**Elastic constant C33, mean nearest-neighbour distance and density of crystals of space group R3c from calculation**

Listed below are 18 crystals of space group R3c with their elastic constant C33, mean nearest-neighbour distance and density, all calculated with PET-MAD-S 1.6 in UPET.

| crystal | C33 (GPa) | mean nearest-neighbour distance (Å) | density (g/cm³) |
|---|---|---|---|
| HgPbF3 | 44.9 | 2.421 | 8.87 |
| HfZnO3 | 244.0 | 1.987 | 8.39 |
| LiTaO3 | 267.2 | 1.933 | 7.48 |
| SrHgF3 | 40.6 | 2.431 | 6.04 |
| CaHgF3 | 53.7 | 2.303 | 5.98 |
| CaHgH3 | 45.6 | 1.971 | 5.76 |
| ZnSiO3 | 410.5 | 1.816 | 5.60 |
| CaHgI3 | 23.2 | 3.145 | 5.11 |
| SrHgBr3 | 33.4 | 3.026 | 4.90 |
| Cu3AsS3 | 53.7 | 2.251 | 4.77 |
| LiNbO3 | 224.3 | 1.911 | 4.66 |
| GaInS3 | 115.1 | 2.404 | 4.62 |
| LiAgH3 | 69.1 | 1.901 | 4.20 |
| SrHgCl3 | 34.9 | 2.904 | 4.15 |
| AlInS3 | 142.6 | 2.427 | 4.05 |
| LiSbS3 | 95.1 | 2.479 | 3.71 |
| LiAgCl3 | 57.2 | 2.534 | 3.46 |
| Na3AsS3 | 28.6 | 2.506 | 2.58 |

Crystals with a larger mean nearest-neighbour distance mostly have a lower elastic constant C33, though there are exceptions. For AlInS3 (mean nearest-neighbour distance 2.427 Å, elastic constant C33 142.6 GPa) and CaHgH3 (mean nearest-neighbour distance 1.971 Å, elastic constant C33 45.6 GPa), the tendency fails: the larger mean nearest-neighbour distance belongs to AlInS3, yet its elastic constant C33 is higher. At 410.5 GPa, the elastic constant C33 of ZnSiO3 is the highest listed. CaHgI3 sits at the other end with 23.2 GPa. Splitting the table, the 4 crystals that contain oxygen average 286.5 GPa in elastic constant C33, while the others average 59.8 GPa.